**Crystals of three elements: mean nearest-neighbour distance, density and band gap**

Let's look at 12 crystals of three elements. We use SIESTA with PBEsol+U to calculate their mean nearest-neighbour distance, density and band gap, and the table sums them up. We don't compute the mean atomic mass. It follows directly from the chemical formula.

```
crystal	structure	mean nearest-neighbour distance (Å)	density (g/cm³)	band gap (eV)	mean atomic mass (u)
Hf2N2O	I4/mmm	2.02	7.787	1.806	80
Cu2PbO2	I4_1/amd	1.98	8.321	0.859	73
PbTiO3	R3m	2.09	8.172	1.956	61
LaCuO2	R-3m	1.97	5.451	3.003	59
TaNbO5	Pmm2	1.89	6.079	1.722	51
YCuO2	R-3m	1.93	5.055	2.851	46
HfSiO4	P2_1/c	1.83	7.520	3.018	45
MgSnO3	P4mm	2.03	4.558	1.138	38
ZrTiO4	Pmma	2.00	4.333	2.384	34
Ti2N2O	Cmc2_1	1.86	2.778	2.195	28
MgSeO4	Cmcm	1.75	3.758	2.318	28
Na3CuO2	R-3c	2.08	3.141	2.031	27
```

If we scan the density column, Cu2PbO2 comes out on top and Ti2N2O ends up at the bottom. If we compare any two crystals, the one with the higher density most often has the higher mean atomic mass as well. Not every pair follows it. HfSiO4 has a density of 7.520 g/cm³ and LaCuO2 one of 5.451 g/cm³, but the mean atomic mass of HfSiO4 is 45 u, which is lower than the 59 u of LaCuO2. LaCuO2 has the heavier atoms, yet it is the less dense of the two. The reason is that its atoms take up more room, 17.85 Å³ per atom against 9.96 Å³ for HfSiO4. Density is mean atomic mass over volume per atom, so the extra volume outweighs the extra mass.